# Calculated values of outward shift of the neighbours, density of states near the Fermi level, maximum shift of a host atom and defect formation energy for carbon vacancies

The table lists 10 carbon vacancies together with their outward shift of the neighbours, density of states near the Fermi level, maximum shift of a host atom and defect formation energy, calculated with r2SCAN in the unnamed plane-wave code.

```
crystal	crystal structure	defect	mean outward shift of neighbours (Å)	DOS within 0.4 eV of the Fermi level (states/eV per atom)	max. shift of a host atom (Å)	defect formation energy (eV)
Si5C3	P3m1	C vacancy (site 2 of 3), cell of 31 atoms	-0.3	0.09	1.2	-0.91
Zr2Al4C5	R-3m	C vacancy (next to 3 Al and 3 Zr), cell of 43 atoms	0.1	0.14	0.2	1.23
HfTa2C3	Immm	C vacancy (site 1 of 2), cell of 29 atoms	0.1	0.26	0.1	1.16
Ta2W2CN3	Cmm2	C vacancy, cell of 31 atoms	0.0	0.29	0.1	3.14
TaNbSi2C4	P3m1	C vacancy (next to 3 Si and 1 Ta), cell of 31 atoms	-0.1	0.41	0.3	2.28
Ti7TaC4	R3m	C vacancy (next to 6 Ti), cell of 23 atoms	0.0	0.68	0.1	3.23
TaSi3C4	Cm	C vacancy (site 3 of 4), cell of 23 atoms	0.2	0.26	1.5	-1.10
Hf3Nb2C5	R-3m	C vacancy (site 2 of 3), cell of 29 atoms	0.1	0.28	0.1	1.36
Si3Ge7C4	R3m	C vacancy (site 3 of 4), cell of 41 atoms	-0.2	0.22	1.2	0.38
Ti7WC4	R3m	C vacancy (next to 5 Ti and 1 W), cell of 23 atoms	0.0	0.66	0.1	2.97
```

A higher density of states near the Fermi level goes, as a rule, with a higher defect formation energy. A counterexample is provided by the C vacancy in TaSi3C4 and the C vacancy in Zr2Al4C5. The density of states near the Fermi level is 0.26 states/eV per atom for the C vacancy in TaSi3C4 and 0.14 states/eV per atom for the C vacancy in Zr2Al4C5, so that of the C vacancy in TaSi3C4 is higher. The defect formation energy is -1.10 eV for the C vacancy in TaSi3C4 and 1.23 eV for the C vacancy in Zr2Al4C5, so that of the C vacancy in TaSi3C4 is lower. The highest density of states near the Fermi level in the table belongs to the C vacancy in Ti7TaC4, with 0.68 states/eV per atom, and the lowest to the C vacancy in Si5C3, with 0.09 states/eV per atom. Only neutral defects are treated, and the pure elements serve as the source and sink of the exchanged atoms.